## Density, Fermi velocity and minimum optical phonon frequency calculated for crystals of three elements

Using the unnamed code, the density, Fermi velocity and minimum optical phonon frequency of the 10 crystals of three elements collected in this table were computed with r2SCAN. No calculation is involved in the mean atomic mass, which follows from the composition given by the formula.

| crystal | density (g/cm³) | mean atomic mass (u) | mean Fermi velocity (×10⁵ m/s) | min. optical phonon at Γ (cm⁻¹) |
|---|---|---|---|---|
| AlInBi2 (Amm2) | 8.2 | 139.94 | 9.039 | 35.26 |
| HfWSi2 (P-6m2) | 10.7 | 104.62 | 4.531 | 113.62 |
| TaWN2 (Pmm2) | 15.6 | 98.20 | 5.176 | 142.33 |
| AlCuPt (P3m1) | 11.3 | 95.20 | 7.408 | 84.26 |
| Al2PtRh (P4/mmm) | 10.6 | 87.99 | 6.180 | 104.77 |
| TaMoC2 (P-6m2) | 11.5 | 75.23 | 3.774 | 152.22 |
| LiSc2Ir (Heusler) | 6.9 | 72.27 | 4.095 | 149.03 |
| ZrNbN (P3m1) | 7.4 | 66.05 | 4.134 | 136.09 |
| Al2RhMo (P4/mmm) | 7.4 | 63.21 | 6.096 | 77.53 |
| Ti2SiGe (P2/m) | 5.4 | 49.11 | 3.717 | 95.66 |

At the upper end of the range of minimum optical phonon frequency lies TaMoC2 with 152.22 cm⁻¹, and at the lower end AlInBi2 with 35.26 cm⁻¹. Moving to entries with a higher minimum optical phonon frequency, one usually finds that the Fermi velocity is lower. Compared with Ti2SiGe, TaWN2 has a higher minimum optical phonon frequency (142.33 cm⁻¹ vs. 95.66 cm⁻¹) and still a higher Fermi velocity (5.176 ×10⁵ m/s vs. 3.717 ×10⁵ m/s), contrary to the trend.